# A table of volume per atom, density of states near the Fermi level and formation energy for crystals that contain aluminium

We calculated the volume per atom, density of states near the Fermi level and formation energy of 9 crystals that contain aluminium with mBEEF, using VASP 6.6.1, and collected the results in the table. The formula alone determines the mean atomic mass, so that column is not a result of the calculations.

```json
[
  {"crystal": "Al3Co2", "structure": "P-3m1", "volume per atom (Å³)": 13.15, "mean atomic mass (u)": 40, "DOS within 0.2 eV of the Fermi level (states/eV per atom)": 0.75, "formation energy (eV/atom)": -0.46},
  {"crystal": "Al5Cu", "structure": "Pmmm", "volume per atom (Å³)": 15.04, "mean atomic mass (u)": 33, "DOS within 0.2 eV of the Fermi level (states/eV per atom)": 0.32, "formation energy (eV/atom)": -0.05},
  {"crystal": "TiNbAlC", "structure": "P-3m1", "volume per atom (Å³)": 14.01, "mean atomic mass (u)": 45, "DOS within 0.2 eV of the Fermi level (states/eV per atom)": 0.30, "formation energy (eV/atom)": -0.69},
  {"crystal": "SrAl2SnO6", "structure": "P4/mmm", "volume per atom (Å³)": 10.23, "mean atomic mass (u)": 36, "DOS within 0.2 eV of the Fermi level (states/eV per atom)": 0.15, "formation energy (eV/atom)": -2.48},
  {"crystal": "Zn2Al3", "structure": "P-3m1", "volume per atom (Å³)": 17.14, "mean atomic mass (u)": 42, "DOS within 0.2 eV of the Fermi level (states/eV per atom)": 0.39, "formation energy (eV/atom)": 0.14},
  {"crystal": "TiAl3", "structure": "I4/mmm", "volume per atom (Å³)": 15.56, "mean atomic mass (u)": 32, "DOS within 0.2 eV of the Fermi level (states/eV per atom)": 0.43, "formation energy (eV/atom)": -0.42},
  {"crystal": "Nb6AlPb", "structure": "Pm-3", "volume per atom (Å³)": 17.88, "mean atomic mass (u)": 99, "DOS within 0.2 eV of the Fermi level (states/eV per atom)": 1.31, "formation energy (eV/atom)": -0.10},
  {"crystal": "Nb3Al2Mo3", "structure": "R32", "volume per atom (Å³)": 15.90, "mean atomic mass (u)": 78, "DOS within 0.2 eV of the Fermi level (states/eV per atom)": 0.90, "formation energy (eV/atom)": -0.25},
  {"crystal": "Al2W3Mo3", "structure": "R32", "volume per atom (Å³)": 14.89, "mean atomic mass (u)": 112, "DOS within 0.2 eV of the Fermi level (states/eV per atom)": 0.43, "formation energy (eV/atom)": -0.18}
]
```

In most cases a crystal with a larger volume per atom than another also has a higher formation energy. One pair that goes against it is TiAl3 (volume per atom 15.56 Å³, formation energy −0.42 eV/atom) and Al2W3Mo3 (volume per atom 14.89 Å³, formation energy −0.18 eV/atom). TiAl3 has the larger volume per atom, yet its formation energy is lower.

Nb3Al2Mo3 and Al5Cu also break the trend. Of the two, Nb3Al2Mo3 has the larger volume per atom, 15.90 Å³ compared with 15.04 Å³, yet its formation energy, −0.25 eV/atom, is lower than that of Al5Cu, −0.05 eV/atom. Start with the extremes: the volume per atom is largest for Nb6AlPb, at 17.88 Å³, and smallest for SrAl2SnO6, at 10.23 Å³.